Table: work function and density of states near the Fermi level for films with (11-20) faces

This table lists the work function and density of states near the Fermi level of 14 films with (11-20) faces. All values were calculated with LDA in VASP. The crystal structures were relaxed beforehand, with PBEsol.

| crystal | crystal structure | film | work function (eV) | DOS within 0.2 eV of the Fermi level (states/eV per atom) |
|---|---|---|---|---|
| Ba2N(11-20) | R-3m | 5.9 Å | 2.29 | 0.6 |
| Ca2N(11-20) | R-3m | 5.3 Å | 2.60 | 0.6 |
| Ba2Ag2CS(11-20) | P-6m2 | 8.5 Å | 3.42 | 0.6 |
| Ti2SiGe(11-20) | P-6m2 | 7.0 Å | 3.70 | 1.1 |
| ScTaC2(11-20) | R-3m | 4.8 Å | 4.20 | 0.5 |
| InBiSbAs(11-20) | R3m | 8.2 Å | 4.29 | 0.4 |
| MoN(11-20) | WC type | 10.0 Å | 4.60 | 0.6 |
| WN(11-20) | WC type | 11.4 Å | 4.75 | 0.5 |
| MoP(11-20) | WC type | 9.6 Å | 4.80 | 0.9 |
| Ni(11-20) | hcp | 4.9 Å | 4.87 | 2.1 |
| NiCu(11-20) | WC type | 7.4 Å | 4.92 | 1.3 |
| CoNiSbAs(11-20) | P3m1 | 7.4 Å | 4.97 | 0.8 |
| Si2GeC(11-20) | P3m1 | 5.1 Å | 5.17 | 0.4 |
| PtTeSe(11-20) | P3m1 | 11.8 Å | 5.22 | 0.4 |

Which crystal has the largest work function? It is PtTeSe(11-20), at 5.22 eV. The smallest belongs to Ba2N(11-20), at 2.29 eV. In this table, knowing the work function of a crystal tells you little about its density of states near the Fermi level. The two are not clearly linked. Take Ni(11-20) and NiCu(11-20). By work function they are almost twins, at 4.87 eV and 4.92 eV. By density of states near the Fermi level they differ clearly, at 2.1 states/eV per atom and 1.3 states/eV per atom.